### Computed elastic constant C12, minimum optical phonon frequency and volume per atom for a set of crystals that contain sulfur

This table gathers calculated values of the elastic constant C12, minimum optical phonon frequency and volume per atom for 8 crystals that contain sulfur. All of them come from Stillinger-Weber calculations run in LAMMPS 22 Jul 2025.

```
crystal	structure	C12 (GPa)	min. optical phonon at Γ (cm⁻¹)	volume per atom (Å³)
Zn8TeSe3S4	P3m1	74	30	22.21
ZnHg4S5	R3m	58	33	23.95
Hg4Se3S	P3m1	44	32	27.34
Hg2TeS	P3m1	40	45	29.01
Hg5Te4S	R3m	37	22	31.74
CdHgS2	P-4m2	35	103	24.98
Cd6TeS5	P31m	35	85	26.19
Cd5Te2S3	I-4m2	28	51	28.21
```

Among all entries, Zn8TeSe3S4 shows the highest elastic constant C12 and Cd5Te2S3 the lowest elastic constant C12, with values of 74 GPa and 28 GPa respectively. In general, a higher elastic constant C12 goes along with a lower minimum optical phonon frequency in these crystals, with some exceptions. The comparison between ZnHg4S5 and Hg5Te4S departs from this pattern, since ZnHg4S5 has the higher elastic constant C12, 58 GPa against 37 GPa, while its minimum optical phonon frequency is higher, 33 cm⁻¹ against 22 cm⁻¹. If the crystals that contain cadmium are taken separately, their 3 values of elastic constant C12 average 33 GPa, whereas the others average 51 GPa.